### The minimum direct gap and formation energy of crystals that contain selenium from calculation

Here we turn to 11 crystals that contain selenium. Their minimum direct gap and formation energy, as listed in the table, come from calculations with rev-vdW-DF2 performed in Quantum ESPRESSO 7.5. Strictly speaking, the mean atomic mass is not an outcome of the calculations but a consequence of the composition given by the formula.

| crystal | structure | mean atomic mass (u) | minimum direct gap (eV) | formation energy (eV/atom) |
|---|---|---|---|---|
| GaAsP2Se6 | P2_1 | 68.0 | 0.635 | -0.081 |
| GeSe2 | Fdd2 | 76.9 | 1.344 | -0.203 |
| Sn3Bi6Te11Se | Cm | 147.3 | 0.385 | -0.261 |
| Ge7SnSe8 | Cm | 78.7 | 0.874 | -0.265 |
| W3MoTe2Se6 | Pmm2 | 114.7 | 0.829 | -0.437 |
| W4Te2Se3S3 | P3m1 | 110.3 | 0.860 | -0.522 |
| Pb8Se7S | Pmmm | 140.2 | 0.330 | -0.582 |
| Pb2SeS | R-3m | 131.4 | 0.367 | -0.618 |
| Mo4Te2Se3S3 | P3m1 | 81.0 | 0.783 | -0.651 |
| ZrSn4Se2S8 | P3m1 | 65.4 | 1.035 | -0.704 |
| MoSeS | P6_3mc | 69.0 | 1.551 | -0.856 |

Within this set, GaAsP2Se6 shows the highest formation energy and MoSeS the lowest. Across these crystals, minimum direct gap and formation energy appear to vary independently of one another.

Of the crystals listed, 6 contain sulfur. Their mean formation energy is -0.655 eV/atom, against -0.249 eV/atom for the remainder. The crystals Sn3Bi6Te11Se and Ge7SnSe8 have nearly the same formation energy (-0.261 eV/atom and -0.265 eV/atom), yet they differ clearly in minimum direct gap, with 0.385 eV and 0.874 eV.